### Crystals of space group I-4: band gap and lattice parameter a

For 10 crystals of space group I-4 we calculated the band gap and lattice parameter a with SOGGA in VASP, and the results are gathered in the table below. The mean atomic mass is not a result of the calculations but follows directly from the chemical formula.

```
crystal,band gap (eV),a (Å),mean atomic mass (u)
CaMgGaAgSe4,1.36,6.11,69.73
LaYV2O8,2.78,5.08,38.14
Cu2ZnSnSe4,0.00,5.64,78.38
NaGa2AgTe4,0.75,6.55,97.59
Al4SeC2S,1.25,5.09,30.37
GaInCuAgSe4,0.00,5.82,83.98
LiCuHgPbTe4,0.00,6.39,123.58
In2CuAgSe4,0.00,5.87,89.62
NaGa2AgSe4,0.97,6.19,73.27
In4SeC2S,0.51,5.59,74.29
```

As a rule of thumb for this table, a larger lattice parameter a goes along with a higher mean atomic mass, though not in every case. One exception to this is CaMgGaAgSe4, which has a larger lattice parameter a than Cu2ZnSnSe4 (6.11 Å against 5.64 Å), yet its mean atomic mass of 69.73 u is lower than the 78.38 u of Cu2ZnSnSe4. Looking at the lattice parameter a, the values span from 5.08 Å for LaYV2O8 to 6.55 Å for NaGa2AgTe4. Averaged over the 4 crystals that contain gallium, the lattice parameter a is 6.17 Å, compared with 5.61 Å for the rest.